### Crystals of space group I4/mmm: electron mean free path at 300 K and Drude plasma energy

This table holds calculated electron mean free path at 300 K and Drude plasma energy of 9 crystals of space group I4/mmm. Method: PBEsol, program: unnamed code.

```
crystal   electron mean free path at 300 K (nm)  Drude plasma energy (eV)
TaNi3                                      14.7                      4.28
ZrGa3                                      12.3                      5.10
VNi3                                        9.3                      3.87
Ti2VCN2                                     3.8                      5.76
Cu3Si                                      17.0                      7.11
CaCu2Ge2                                   12.5                      6.04
InPd3                                      25.3                      5.68
NbNi3                                      13.2                      4.20
CaPd2P2                                     7.8                      5.08
```

Between the electron mean free path at 300 K and the Drude plasma energy of these crystals no clear connection appears.